Work function and density of states near the Fermi level for a set of films with (110) faces

Values: work function and density of states near the Fermi level of 13 films with (110) faces, obtained from r2SCAN calculations run in VASP 6.6.1. The geometries come from an earlier relaxation with PBE.

| crystal | crystal structure | film | work function (eV) | DOS within 0.2 eV of the Fermi level (states/eV per atom) |
|---|---|---|---|---|
| Al2AgPd(110) | Heusler | 8.9 Å | 4.56 | 0.280 |
| AgPb(110) | CsCl type | 12.9 Å | 3.95 | 0.372 |
| Al2NiCu(110) | P4/mmm | 6.2 Å | 4.73 | 0.385 |
| Al3NiCuIr(110) | P4mm | 4.2 Å | 4.83 | 0.462 |
| TiRu(110) | CsCl type | 8.7 Å | 4.66 | 0.636 |
| Fe2NiN3(110) | – | 9 Å, Ni at the surface | 4.96 | 0.647 |
| TiTaRu2(110) | P4/mmm | 8.8 Å | 4.66 | 0.652 |
| TiNbRu2(110) | P4/mmm | 4.4 Å | 4.33 | 0.829 |
| K(110) | bcc | 14.9 Å | 2.37 | 0.851 |
| ScGa(110) | CsCl type | 4.7 Å | 3.63 | 0.969 |
| LaZn(110) | CsCl type | 10.6 Å | 2.91 | 0.969 |
| NiPtRu2(110) | P4mm | 7.6 Å | 5.11 | 1.280 |
| NiCuRu(110) | I4mm | 3.7 Å | 4.86 | 1.407 |

In this table, density of states near the Fermi level and work function show no clear relation. The work function ranges from 2.37 eV for K(110) to 5.11 eV for NiPtRu2(110).